**Volume per atom and band gap in crystals of space group P2_1/c**

This table covers 12 crystals of space group P2_1/c. Its columns give the volume per atom and band gap. The numbers come from PBE calculations run in VASP 6.6.1.

```
crystal   volume per atom (Å³)  band gap (eV)
TaAsO                   15.766          0.000
La2LuYO6                15.078          4.454
K2Mn2O3                 16.591          0.000
HgP2                    24.000          0.000
ZnAg2O2                 15.030          0.000
Pt2SiGe                 16.121          0.000
CuBr2                   24.766          0.000
NiPdGe2                 15.286          0.000
Pb2O3                   16.293          1.038
VMnO4                    9.913          0.000
HfSe2                   23.608          0.541
Ag2Se                   21.781          0.000
```

Let us start with the volume per atom. CuBr2 has the largest volume per atom in the table, at 24.766 Å³. VMnO4 has the smallest, at 9.913 Å³. The band gap does not rise or fall in any clear way with the volume per atom. For these crystals, the two seem unrelated. Look at La2LuYO6 and NiPdGe2. They nearly share the same volume per atom: 15.078 Å³ against 15.286 Å³. But the band gap of La2LuYO6 is 4.454 eV, while that of NiPdGe2 is 0.000 eV.